For 10 point defects in crystals that contain tellurium, we calculated the distance to the site's neighbours and change in volume per atom with r2SCAN, using VASP. The results are collected in the table below.

| crystal | crystal structure | defect | mean distance to neighbours (Å) | change in volume (%) |
|---|---|---|---|---|
| HgTe | zinc blende | 12.5% I | 3.185 | 3.8 |
| In2PTe | R-3m | Cl-doped, cell of 28 atoms | 3.059 | 2.4 |
| Li2ZrTeO6 | R3 | Mg-doped, cell of 40 atoms | 2.027 | 1.8 |
| ZnTe | P6_422 | Ga-doped, cell of 24 atoms | 2.806 | 1.4 |
| SnSb2Te2Se2 | R-3m | Bi-doped, cell of 28 atoms | 2.971 | 1.0 |
| HgCdTe2 | P-4m2 | Ga-doped, cell of 32 atoms | 2.701 | 0.2 |
| Ge2TeSe | Cm | 11.1% Bi, −1% biaxial strain in the (010) plane | 2.956 | 0.2 |
| LaTeCl | Pnma | 12.5% Br | 3.589 | -0.8 |
| PbTe | rock salt | Hf-doped, cell of 32 atoms | 2.955 | -1.0 |
| CdTe | wurtzite | 25% Ga | 2.760 | -1.8 |

Of all the entries, HgTe with 12.5% I reaches the largest change in volume per atom (3.8 %), while CdTe with 25% Ga has the smallest change in volume per atom (-1.8 %). The change in volume per atom and the distance to the site's neighbours do not appear to be related in any systematic way here.